Distance to the site's neighbours and change in volume per atom of zirconium-doped crystals

The table lists the distance to the site's neighbours and change in volume per atom of 9 zirconium-doped crystals, calculated with MACE-MPA-0+D3(BJ) in MACE.

```
crystal	crystal structure	defect	mean distance to neighbours (Å)	change in volume (%)
Al2O3	R-3c	Zr-doped, cell of 40 atoms	2.09	3.1
TiSnSeS3	P3m1	Zr-doped, cell of 36 atoms	2.62	1.2
BaSnO3	cubic perovskite	Zr-doped, cell of 40 atoms	2.10	0.7
LiNbO2	P6_3/mmc	Zr-doped, cell of 32 atoms	2.20	0.7
HfSe2	CdI2 type	Zr-doped, cell of 27 atoms	2.69	0.3
In5AgSe4S4	P-42m	Zr-doped, cell of 28 atoms	2.50	0.2
ScInCdO4	R3m	Zr-doped, cell of 28 atoms	2.18	0.1
AlGaInN3	Cm	Zr-doped, cell of 36 atoms	2.06	0.0
Y2Sc3In2N7	Imm2	Zr-doped, cell of 28 atoms	2.27	-0.4
```

Of the crystals in the table, Zr-doped Al2O3 has the largest change in volume per atom (3.1 %) and Zr-doped Y2Sc3In2N7 the smallest change in volume per atom (-0.4 %). The change in volume per atom and the distance to the site's neighbours show no systematic relation here. Averaged over the 4 crystals that contain indium, the change in volume per atom is 0.0 %, while the other crystals give a mean of 1.2 %.